## Density of states near the Fermi level and density for crystals of space group P-3m1

7 crystals of space group P-3m1, each with its density of states near the Fermi level and density. The numbers come from my SCAN calculations in GPAW.

```
crystal,DOS within 0.2 eV of the Fermi level (states/eV per atom),density (g/cm³)
RhRu,0.95,12.47
In3Ni2,0.31,8.88
Ga3Ni2,0.25,8.10
LiAg2,0.27,7.56
Ga2PbH2,0.16,7.40
GeSn,0.22,5.55
BaGa2H2,0.05,5.26
```

The density and the density of states near the Fermi level tend to rise together in this table. One exception: Ga3Ni2 has a higher density than LiAg2, 8.10 g/cm³ against 7.56 g/cm³, but its density of states near the Fermi level is lower, 0.25 states/eV per atom against 0.27 states/eV per atom. Of all entries, RhRu has the highest density (12.47 g/cm³) and BaGa2H2 the lowest (5.26 g/cm³).